Crystals that contain selenium: Young's modulus, bulk modulus, formation energy and volume per atom

Values of Young's modulus, bulk modulus, formation energy and volume per atom for 6 crystals that contain selenium. They were calculated in GPAW 26.7.0 with LDA. LDA tends to underestimate volumes slightly. This makes the densities slightly too high.

| crystal | structure | Young's modulus (GPa) | bulk modulus (GPa) | formation energy (eV/atom) | volume per atom (Å³) |
|---|---|---|---|---|---|
| K2Li2SeS | Imma | 47.7 | 32.8 | -1.32 | 21.20 |
| SiSe2 | CdI2 type | 70.4 | 42.5 | -0.37 | 20.54 |
| K2Se | antifluorite | 24.4 | 20.6 | -1.14 | 34.24 |
| SrCu2Se2 | I4/mmm | 68.7 | 75.7 | -0.85 | 18.79 |
| Cu2Se | antifluorite | 10.5 | 110.5 | 0.03 | 15.15 |
| SiSe2 | I-42d | 40.1 | 26.8 | -0.39 | 24.33 |

For volume per atom, the top value is 34.24 Å³, for K2Se. The bottom value is 15.15 Å³, for Cu2Se. The order by volume per atom is the exact reverse of the order by bulk modulus.